Formation energy, effective electron mass and mean nearest-neighbour distance of crystals that contain calcium from calculation

Below are 8 crystals that contain calcium. For each one, unnamed-code calculations at the PBE level give the formation energy, effective electron mass and mean nearest-neighbour distance shown.

```
crystal	structure	formation energy (eV/atom)	electron mass (mₑ)	mean nearest-neighbour distance (Å)
CaSn2PbO6	P4/mmm	-1.682	0.226	2.2062
CaLiAs	P-62m	-1.065	0.288	2.8387
CaGa4O7	C2/c	-2.076	0.357	1.8899
CaSnO3	R-3	-2.240	0.378	2.1269
NaCa2Ta3O10	P4/mmm	-2.818	0.431	2.0734
SrCaZr2O6	P4/mmm	-3.178	0.519	2.2430
SrCaTi2O6	Pmm2	-3.118	0.667	2.0125
Ca2CrWO8	I-4m2	-2.523	2.269	1.8364
```

You can see a tendency for the formation energy to be lower where the effective electron mass is larger. The tendency breaks for Ca2CrWO8 and SrCaZr2O6. With 2.269 mₑ against 0.519 mₑ, the effective electron mass of Ca2CrWO8 is larger, yet its formation energy (-2.523 eV/atom) is higher than that of SrCaZr2O6 (-3.178 eV/atom). The effective electron mass ranges from 0.226 mₑ for CaSn2PbO6 up to 2.269 mₑ for Ca2CrWO8.

The results do not show whether all of these crystals can be made. Some are known only from calculations.